The distance to the site's neighbours and change in volume per atom shown here for 13 point defects in crystals that contain titanium are calculated values. Quantum ESPRESSO was used, with PBEsol as the method.

\begin{tabular}{lrrrr}
\hline
crystal & crystal structure & defect & mean distance to neighbours (Å) & change in volume (\%) \\
\hline
SrTiO3 & cubic perovskite & 8.33\% N & 1.9518 & 1.1 \\
TiSi6C7 & R3m & 16.7\% Al & 2.0017 & 2.3 \\
La2Ti2O7 & Fd-3m & Nb-doped, cell of 44 atoms & 1.9987 & 1.0 \\
HfTi4N5 & I4/m & 16.7\% Zr & 2.1829 & 0.1 \\
BaTi2As2O & P4/mmm & Cl-doped, cell of 24 atoms & 2.3569 & 3.4 \\
HfTiN2 & P4/mmm & 6.25\% P & 2.3737 & 3.4 \\
TiAl4Cu & I4/mmm & 25\% Ge & 2.6335 & -2.6 \\
Ti3Al & P6\_3/mmc & Hf-doped, cell of 24 atoms & 2.8848 & 1.4 \\
KLaTi2O6 & P4/mmm & 8.33\% Cl & 2.3608 & 5.7 \\
TiAlNiRu & P4mm & 25\% Sc & 2.7921 & 1.7 \\
Ti4CN3 & Pmmm & 16.7\% O & 2.1950 & 0.6 \\
Ti2VN3 & I4/mmm & Fe-doped, cell of 30 atoms & 2.1247 & 0.4 \\
TiAlRu2 & Heusler & Pt-doped, cell of 32 atoms & 2.6499 & 0.3 \\
\hline
\end{tabular}

No clear relation between change in volume per atom and distance to the site's neighbours is seen in this table. Among the listed crystals, 4 contain aluminium. Their mean distance to the site's neighbours is 2.7401 Å, against 2.1718 Å for the others.